## Computed electronic permittivity and density of selected crystals that contain bromine

For 10 crystals that contain bromine, the electronic permittivity and density given here were calculated with PBEsol, using the unnamed plane-wave code.

```
crystal,structure,electronic relative permittivity,density (g/cm³)
Au4Br3Cl,Imm2,5.74,8.162
AcBrO,P4/nmm,4.56,7.945
Ac2PH2Br,P-3m1,7.84,7.332
Pb5Br8Cl2,P4/n,6.27,6.584
La2Br5Cl,Pm,4.53,5.016
Cs2PtBr3F3,Fmm2,3.12,4.923
Cs4Sn4Br5Cl7,Pm,3.99,4.155
Cs3Rb3IBr2Cl3,Cmm2,3.06,4.139
MgBr2,rutile,3.68,3.872
Cd3BrCl3F2,Fmm2,3.04,3.779
```

Of all entries, the density is highest for Au4Br3Cl and lowest for Cd3BrCl3F2, the values being 8.162 g/cm³ and 3.779 g/cm³ respectively. Taken as a whole, the data suggest that a higher electronic permittivity is usually accompanied by a higher density. The tendency does not hold for Ac2PH2Br and Au4Br3Cl. With an electronic permittivity of 7.84, Ac2PH2Br exceeds Au4Br3Cl (5.74) in this respect, but its density of 7.332 g/cm³ is lower than that of Au4Br3Cl, which is 8.162 g/cm³. A mean density of 4.406 g/cm³ is found for the 3 entries that contain caesium, compared with 6.099 g/cm³ for the rest of the table.